We calculate minimum direct gaps for 20 crystals that contain caesium with GLLB-SC, running GPAW 26.7.0, and list the results below. The structures come from an earlier relaxation with PBE, a different method from the one used here. We take the mean atomic mass from the formula, not from the calculations.

| crystal | mean atomic mass (u) | minimum direct gap (eV) |
|---|---|---|
| Cs2CdCl4 (I4/mmm) | 74.29 | 5.756 |
| Cs2PtBr6 (Fm-3m) | 104.48 | 2.675 |
| CsAu3O2 (P-3m1) | 125.97 | 3.401 |
| CsPbF3 (cubic perovskite) | 79.42 | 5.539 |
| CsClO3 (R3m) | 43.27 | 8.299 |
| CsPbBr3 (cubic perovskite) | 115.96 | 3.167 |
| CsBSe3 (P2_1/c) | 76.13 | 3.132 |
| CsAsF6 (R-3) | 40.23 | 8.655 |
| CsLi3O2 (P-3m1) | 30.95 | 5.687 |
| CsHgF3 (cubic perovskite) | 78.10 | 4.277 |
| Cs2O (R-3m) | 93.94 | 4.058 |
| CsTlI2 (P-3m1) | 147.77 | 5.222 |
| CsO (Immm) | 74.45 | 4.748 |
| CsCu2Cl3 (Cmcm) | 61.06 | 4.703 |
| CsCu2Br3 (Cmcm) | 83.29 | 4.185 |
| Cs2Sn2Br3Cl3 (P4mm) | 84.93 | 1.430 |
| CsPbCl3 (I4/mcm) | 89.29 | 4.077 |
| CsRbSc2Se4 (C2/m) | 78.02 | 3.053 |
| CsBe2BO3F2 (R32) | 27.53 | 10.684 |
| CsTlBr3 (Fm-3m) | 115.40 | 1.390 |

For the minimum direct gap, CsBe2BO3F2 leads the table with 10.684 eV, and CsTlBr3 comes last with 1.390 eV. The table shows the mean atomic mass mostly running against the minimum direct gap: larger minimum direct gap, lower mean atomic mass. Not every pair follows the pattern. For CsTlI2 and CsRbSc2Se4, the minimum direct gaps are 5.222 eV and 3.053 eV, so CsTlI2 has the larger minimum direct gap, yet the mean atomic masses are 147.77 u and 78.02 u, and the mean atomic mass of CsTlI2 is the higher one. The 4 crystals that contain fluorine have a mean minimum direct gap of 7.289 eV. The others average 4.061 eV.